# Computed net spin moment per atom and degree of spin polarisation near the Fermi level for crystals that contain titanium

The table below lists the net spin moment per atom and degree of spin polarisation near the Fermi level of 7 crystals that contain titanium, as calculated with PBEsol in VASP 6.6.1. Structural relaxation had been carried out in advance with PBE, and the resulting geometries were used as given. The mean atomic mass is included for reference. It is obtained from the formula and does not depend on the calculations.

```
crystal          mean atomic mass (u)  net moment per atom (μB)  degree of spin polarisation (%)
TiVO4 (I-4m2)                    27.1                      0.16                            92.81
TiVO4 (Cmmm)                     27.1                      0.17                            98.73
TiRuO4 (Cmmm)                    35.5                      0.19                            35.81
TiAlCoPt (Pmmm)                  82.2                      0.22                            26.89
Ti2CrN3 (Immm)                   31.6                      0.33                            17.91
ZrTiCrN3 (Imm2)                  38.9                      0.36                            17.00
TiFeAs (P-62m)                   59.5                      0.41                            24.87
```

The net spin moment per atom ranges from 0.16 μB for TiVO4 (I-4m2) to 0.41 μB for TiFeAs. In general, the higher the degree of spin polarisation near the Fermi level, the smaller the net spin moment per atom, with some exceptions.

One departure from the trend concerns TiVO4 (Cmmm) and TiVO4 (I-4m2). With a degree of spin polarisation near the Fermi level of 98.73 %, TiVO4 (Cmmm) lies above TiVO4 (I-4m2) at 92.81 %, but its net spin moment per atom, 0.17 μB, is larger than that of TiVO4 (I-4m2), 0.16 μB. Taking separately the 3 crystals that contain oxygen, one obtains a mean net spin moment per atom of 0.17 μB. The other crystals give a mean of 0.33 μB.